Entries: 7 silicon-doped crystals that contain oxygen. Columns: maximum gap near the Fermi level and substitution energy, as calculated with PBEsol in Quantum ESPRESSO.

| crystal | crystal structure | defect | max. gap near the Fermi level (eV) | substitution energy (eV) |
|---|---|---|---|---|
| LiAlO2 | R-3m | Si-doped, −0.75% biaxial strain in the (0001) plane, cell of 28 atoms | 5.702 | 5.138 |
| Mg2TiGeO6 | R3 | Si-doped, cell of 40 atoms | 3.413 | 1.078 |
| SrLaGaO4 | I4mm | Si-doped, cell of 35 atoms | 3.173 | -0.905 |
| Ca2SnO4 | Pbam | Si-doped, cell of 28 atoms | 2.752 | -2.050 |
| Ba2SnO4 | I4/mmm | Si-doped, cell of 35 atoms | 2.639 | -2.286 |
| Ga2O3 | R-3c | Si-doped, cell of 40 atoms | 2.554 | -0.276 |
| GaInO3 | Cm | Si-doped, cell of 30 atoms | 1.188 | -2.105 |

The maximum gap near the Fermi level spans 1.188 eV (Si-doped GaInO3) to 5.702 eV (Si-doped LiAlO2). In most cases a higher substitution energy comes with a larger maximum gap near the Fermi level. The comparison between Si-doped Ga2O3 and Si-doped Ca2SnO4 breaks the pattern. The substitution energy is -0.276 eV for Si-doped Ga2O3 and -2.050 eV for Si-doped Ca2SnO4, but the maximum gap near the Fermi level of Si-doped Ga2O3, 2.554 eV, is smaller than the 2.752 eV found for Si-doped Ca2SnO4. For each defect: neutral charge, atoms added or removed via the pure elements.